Table of transverse speed of sound, minimum optical phonon frequency and shear modulus for crystals that contain nickel

This table lists transverse speed of sound, minimum optical phonon frequency and shear modulus for 8 crystals that contain nickel. All values were calculated with EAM in LAMMPS.

```
crystal             transverse speed of sound (km/s)  min. optical phonon at Γ (cm⁻¹)  shear modulus (GPa)
Fe6Co2NiPt3 (Amm2)                              1.82                            43.51                42.28
Fe3Ni2Pt (C2/m)                                 2.01                           113.56                46.45
Fe3Co2Ni6Pd (Pm)                                2.53                            65.78                57.08
Co2NiPd (R-3m)                                  2.44                            42.42                57.26
CoNi2Pt (C2/m)                                  2.20                           108.34                64.36
Co2NiCu2 (Immm)                                 2.75                           100.63                67.08
Ni6Pt (R-3m)                                    2.52                            47.36                71.96
FeNi7 (Fm-3m)                                   2.97                           127.22                78.10
```

The transverse speed of sound ranges from 1.82 km/s for Fe6Co2NiPt3 to 2.97 km/s for FeNi7. Where the shear modulus is higher, the transverse speed of sound is usually higher too. CoNi2Pt and Fe3Co2Ni6Pd are one exception to this. The shear modulus of CoNi2Pt is higher (64.36 GPa against 57.08 GPa). Its transverse speed of sound is lower (2.20 km/s against 2.53 km/s).